Calculated elastic constant C13, formation energy and Debye temperature for crystals that contain silicon

Calculated values of the elastic constant C13, formation energy and Debye temperature are reported for 16 crystals that contain silicon. All calculations were performed with MACE at the MACE-MPA-0 level.

```json
[
  {"crystal": "Zr6AlSiC4 (P-6m2)", "C13 (GPa)": 101, "formation energy (eV/atom)": -0.781, "elastic Debye temperature (K)": 588.62},
  {"crystal": "SiGe (R-3m)", "C13 (GPa)": 37, "formation energy (eV/atom)": -0.004, "elastic Debye temperature (K)": 414.06},
  {"crystal": "Hf3Si3N8 (R-3m)", "C13 (GPa)": 145, "formation energy (eV/atom)": -1.115, "elastic Debye temperature (K)": 625.24},
  {"crystal": "TiSiO4 (I-4m2)", "C13 (GPa)": 160, "formation energy (eV/atom)": -2.928, "elastic Debye temperature (K)": 740.61},
  {"crystal": "TiTa2SiC2 (I4mm)", "C13 (GPa)": 105, "formation energy (eV/atom)": -0.421, "elastic Debye temperature (K)": 406.88},
  {"crystal": "Li2HgSiSe4 (I-42m)", "C13 (GPa)": 22, "formation energy (eV/atom)": -0.724, "elastic Debye temperature (K)": 203.60},
  {"crystal": "NaGaSi (P4/nmm)", "C13 (GPa)": 20, "formation energy (eV/atom)": -0.035, "elastic Debye temperature (K)": 278.92},
  {"crystal": "Si3Sn (P-4m2)", "C13 (GPa)": 59, "formation energy (eV/atom)": 0.115, "elastic Debye temperature (K)": 347.66},
  {"crystal": "Mn3Si (P6_3/mmc)", "C13 (GPa)": 82, "formation energy (eV/atom)": -0.295, "elastic Debye temperature (K)": 315.07},
  {"crystal": "TiNiSi4 (P4/mmm)", "C13 (GPa)": 107, "formation energy (eV/atom)": -0.307, "elastic Debye temperature (K)": 563.97},
  {"crystal": "Si3GeSn2 (P3m1)", "C13 (GPa)": 47, "formation energy (eV/atom)": 0.119, "elastic Debye temperature (K)": 281.76},
  {"crystal": "Ta5SiC6 (P31m)", "C13 (GPa)": 133, "formation energy (eV/atom)": -0.244, "elastic Debye temperature (K)": 344.63},
  {"crystal": "HfCo6Si3Ge3 (P-6m2)", "C13 (GPa)": 118, "formation energy (eV/atom)": -0.406, "elastic Debye temperature (K)": 497.99},
  {"crystal": "Zr3Mo2Si3 (P6_3/mcm)", "C13 (GPa)": 76, "formation energy (eV/atom)": -0.734, "elastic Debye temperature (K)": 445.62},
  {"crystal": "Zn3SiO5 (P4/nmm)", "C13 (GPa)": 115, "formation energy (eV/atom)": -1.940, "elastic Debye temperature (K)": 479.55},
  {"crystal": "Ni7Si2Ge2 (P3m1)", "C13 (GPa)": 87, "formation energy (eV/atom)": -0.337, "elastic Debye temperature (K)": 369.49}
]
```

The highest formation energy is found for Si3GeSn2 (0.119 eV/atom), the lowest for TiSiO4 (-2.928 eV/atom). In most cases, the formation energy is lower where the Debye temperature is higher. One counterexample is found in SiGe, whose Debye temperature is higher than that of Li2HgSiSe4 (414.06 K against 203.60 K) while its formation energy is higher (-0.004 eV/atom against -0.724 eV/atom).